We calculated the minimum optical phonon frequency, maximum zone-centre phonon frequency without LO shift and mean nearest-neighbour distance of 10 crystals that contain indium with PBEsol, running the calculations in VASP 6.6.1. The table gathers the results.

```
crystal,min. optical phonon at Γ (cm⁻¹),"max. phonon at Γ, no LO shift (cm⁻¹)",mean nearest-neighbour distance (Å)
KInSe2 (I4/mcm),62.6,228.5,2.82
MgZrInRu (P4mm),103.1,298.5,2.80
In4BiSbP2 (Pmm2),27.5,285.8,2.66
In2CdSe4 (P-42m),50.7,209.7,2.61
In4BiP3 (I-42m),43.4,312.0,2.59
Ga2In3P5 (R3m),40.9,363.6,2.44
Y3InN4 (I4/mmm),120.0,463.1,2.39
In2PN (Pmn2_1),41.9,500.4,2.25
Al3InAs2N2 (P-4m2),46.3,597.7,2.16
VInO4 (I4_1/amd),34.6,908.1,1.78
```

The largest mean nearest-neighbour distance belongs to KInSe2 (2.82 Å), the smallest to VInO4 (1.78 Å). A crystal with a larger mean nearest-neighbour distance will, more often than not, have a lower maximum zone-centre phonon frequency without LO shift. Not every pair follows this rule. MgZrInRu has a larger mean nearest-neighbour distance than In2CdSe4 (2.80 Å against 2.61 Å), yet its maximum zone-centre phonon frequency without LO shift is higher: 298.5 cm⁻¹ against 209.7 cm⁻¹. It is worth remembering that not all of these crystals may be possible to make. Calculations like these cannot tell us that, and some exist only on paper.